**Point defects in crystals that contain aluminium compared by maximum shift of a host atom and density of states near the Fermi level**

Here we compare 8 point defects in crystals that contain aluminium by their maximum shift of a host atom and density of states near the Fermi level. The values are not measured but calculated, with PBE in VASP.

| crystal | crystal structure | defect | max. shift of a host atom (Å) | DOS within 0.4 eV of the Fermi level (states/eV per atom) |
|---|---|---|---|---|
| Al3CuPt | P-3m1 | Cu vacancy, cell of 29 atoms | 0.098 | 0.20 |
| Al3Ag | P-1 | Al-on-Ag antisite, cell of 32 atoms | 0.050 | 0.36 |
| Al2PtIr | P4/mmm | Ir-on-Al antisite, cell of 32 atoms | 0.182 | 0.28 |
| AlFe6AsN2 | I-42m | Al-on-Fe antisite (13-fold site), cell of 40 atoms | 0.159 | 0.82 |
| Al12CoRu | Amm2 | Al vacancy (next to 10 Al and 1 Ru), cell of 27 atoms | 0.261 | 0.31 |
| TiNbAl6 | C2/m | Al vacancy (next to 8 Al, 2 Nb and 2 Ti), cell of 23 atoms | 0.076 | 0.50 |
| Al4CuRu | P4/mmm | Ru vacancy, cell of 23 atoms | 0.061 | 0.42 |
| Al6Co5Ru | P4/mmm | O interstitial, cell of 25 atoms | 0.390 | 0.46 |

There is no obvious connection here between density of states near the Fermi level and maximum shift of a host atom. The largest maximum shift of a host atom in the table belongs to the O interstitial in Al6Co5Ru, at 0.390 Å, and the smallest to the Al-on-Ag antisite in Al3Ag, at 0.050 Å.